Computed values for point defects in crystals that contain tungsten: maximum gap near the Fermi level and maximum shift of a host atom

Calculated maximum gap near the Fermi level and maximum shift of a host atom are given for 13 point defects in crystals that contain tungsten. The calculations were done with rev-vdW-DF2 in VASP 6.6.1.

```
crystal,crystal structure,defect,max. gap near the Fermi level (eV),max. shift of a host atom (Å)
W2Te2SeS,P3m1,"S-on-Te antisite (site 1 of 2), cell of 24 atoms",0.41,0.06
W2TeSe3,P3m1,"Te vacancy, cell of 23 atoms",0.52,0.16
W3Se2S4,Cm,"W vacancy (next to 5 S and 1 Se), cell of 26 atoms",0.64,0.18
W4Te3Se5,Pm,"Se vacancy (site 1 of 5), cell of 23 atoms",0.49,0.13
WMoSe2S2,P-6m2,"W-on-Se antisite, cell of 24 atoms",0.36,0.07
WS2,P6_3/mmc,"S vacancy, cell of 23 atoms",0.44,0.05
WMo3Te8,P-6m2,"Te vacancy (site 2 of 4), cell of 35 atoms",0.28,1.76
WMoTe2Se2,P-6m2,"Te-on-Se antisite, cell of 24 atoms",0.57,0.05
WTeSe,P-6m2,"W-on-Se antisite, cell of 24 atoms",0.40,0.18
W2Se3S,P3m1,"Se vacancy (site 1 of 3), cell of 23 atoms",0.29,0.08
WTe2,P6_3/mmc,"Te vacancy, −1.5% biaxial strain in the (0001) plane, cell of 23 atoms",0.25,0.24
WMo3SeS7,Cm,"S vacancy (site 6 of 7), cell of 23 atoms",0.35,0.04
WMoSe3S,P3m1,"Se vacancy (site 1 of 3), cell of 23 atoms",0.28,0.06
```

Of all entries, the maximum gap near the Fermi level of the W vacancy in W3Se2S4 is largest (0.64 eV). That of the Te vacancy in WTe2 is smallest (0.25 eV). For these crystals, the maximum gap near the Fermi level cannot be told from the maximum shift of a host atom. No clear relation is found. Averaged over the 10 crystals that contain selenium, the maximum gap near the Fermi level is 0.43 eV. Averaged over the others, it is 0.32 eV.